Calculations with HSE06+D3(BJ), run in VASP 6.6.1, provide the band gaps of the 9 crystals of space group P-3m1 listed below. Before the calculations, the structures were relaxed with r2SCAN+D3(BJ). The mean atomic mass is not a result of the calculations but follows directly from the chemical formula.

```
crystal      mean atomic mass (u)  band gap (eV)
HfSn3Se8                       97            0.8
V3SnSe8                        75            0.0
Mg2In2Te2S3                    70            1.9
BTe                            69            2.3
MoSeS                          69            1.0
TaMoS4                         68            0.0
BSe                            45            2.7
BeSe                           44            3.8
BS                             21            3.0
```

A larger band gap is usually accompanied by a lower mean atomic mass in this table. An exception is Mg2In2Te2S3 compared with TaMoS4. Its band gap is larger: 1.9 eV versus 0.0 eV. Its mean atomic mass is higher: 70 u versus 68 u. Averaged over the 3 crystals that contain boron, the band gap is 2.7 eV. For the remaining crystals the average is 1.2 eV.